## Calculated change in volume per atom and distance to the site's neighbours for point defects in crystals that contain carbon

This table holds change in volume per atom and distance to the site's neighbours of 15 point defects in crystals that contain carbon. Each value is a PET-MAD-S 1.6 result from UPET 0.3.1.

```
crystal	crystal structure	defect	change in volume (%)	mean distance to neighbours (Å)
SiC	R3m	14.3% B	-3.29	1.916
LaBC	I4mm	Lu-doped, cell of 24 atoms	-2.83	2.719
LaC2	I4/mmm	Y-doped, cell of 24 atoms	-2.49	2.731
TaNb3C4	C2/m	25% H	-2.13	2.268
Ti3C2F	P-4m2	25% N	-1.75	2.166
ScZr2CN2	P3m1	12.5% Nb	-1.18	2.284
TaNbCN	Pmm2	12.5% O	-0.04	2.280
Si3Ge2C	I-4m2	16.7% Al	0.98	2.386
Si2GeC	P-4m2	25% Ga	1.20	2.107
Hf4CN3	Pm-3m	Sn-doped, cell of 32 atoms	1.34	2.344
Zr3CN	R3c	12.5% S	1.82	2.478
Hf3NbC4	R-3m	S-doped, cell of 32 atoms	2.28	2.469
TaSiC2	P6_3mc	Bi-doped, cell of 32 atoms	3.97	2.269
Ti8C5	R-3m	Ge-doped, cell of 26 atoms	4.20	2.352
Ti2CN	Pmmm	16.7% Zr	4.82	2.202
```

Here the distance to the site's neighbours varies without a clear connection to the change in volume per atom. 2.731 Å for Y-doped LaC2 is the largest distance to the site's neighbours listed. The smallest is 1.916 Å, for SiC with 14.3% B. Split the table into the 4 crystals that contain silicon and the rest. The mean distance to the site's neighbours is 2.170 Å in the first group and 2.390 Å in the second.